### Calculated net spin moments per atom of crystals that contain sodium

For this exercise we computed the net spin moments per atom of 6 crystals that contain sodium with PW91, using FLEUR MaX-R8.1, and collected the results in the following table. The crystal structures used here had been relaxed beforehand with PBE. Only the mean atomic mass stands apart here, as it is obtained from the formula and not from the calculations.

| crystal | structure | mean atomic mass (u) | net moment per atom (μB) |
|---|---|---|---|
| NaGdInHg | P4/nmm | 123.91 | 1.8 |
| NaEuInHg | P4/nmm | 122.59 | 1.8 |
| NaGdGa6 | P4/mmm | 74.82 | 0.9 |
| NaRuO2 | R-3m | 39.01 | 0.2 |
| Na4IrO4 | I4/m | 38.69 | 0.3 |
| NaTiS2 | R-3m | 33.74 | 0.2 |

There is a general tendency in the table for the net spin moment per atom to increase as the mean atomic mass increases. Contrary to this tendency, NaRuO2 has a higher mean atomic mass than Na4IrO4 (39.01 u against 38.69 u), while its net spin moment per atom is smaller (0.2 μB against 0.3 μB).